Calculated mean nearest-neighbour distance, density and net spin moment per atom of crystals that contain manganese

The table below lists the mean nearest-neighbour distance, density and net spin moment per atom of 11 crystals that contain manganese, as calculated with PW91 in SIESTA 5.4.2. The mean atomic mass is obtained from the formula, not from the computational results.

| crystal | structure | mean nearest-neighbour distance (Å) | density (g/cm³) | net moment per atom (μB) | mean atomic mass (u) |
|---|---|---|---|---|---|
| MnPd | R-3m | 2.70 | 8.74 | 2.2 | 81 |
| MnFe2 | Fmmm | 2.44 | 8.17 | 1.8 | 56 |
| MnF2 | rutile | 2.10 | 3.87 | 1.7 | 31 |
| Mn3Si | Cu3Au type | 2.54 | 6.88 | 1.3 | 48 |
| MnPt3 | Cu3Au type | 2.78 | 17.45 | 1.1 | 160 |
| CaMnBi2 | P4/nmm | 3.09 | 7.69 | 1.0 | 128 |
| LiMnPO4 | I-4 | 1.70 | 2.92 | 0.7 | 22 |
| LiMnPO4 | Pnma | 1.73 | 3.38 | 0.7 | 22 |
| MnCoCu5Pd | Pmm2 | 2.57 | 8.95 | 0.7 | 67 |
| Li2MnN2 | P-3m1 | 1.96 | 3.71 | 0.6 | 19 |
| MnNiCl4 | Cmmm | 2.42 | 3.49 | 0.5 | 43 |

As a rule, those crystals whose mean atomic mass is higher also have a density that is higher. An exception is CaMnBi2 compared with MnCoCu5Pd. Its mean atomic mass is higher: 128 u versus 67 u. Its density is lower: 7.69 g/cm³ versus 8.95 g/cm³. The lower density of CaMnBi2 compared with MnCoCu5Pd, despite its heavier atoms, follows from the volume per atom, which is 27.69 Å³ for CaMnBi2 and 12.48 Å³ for MnCoCu5Pd. Those 3 crystals in the table that contain lithium average 3.34 g/cm³ in density, while the others average 8.15 g/cm³.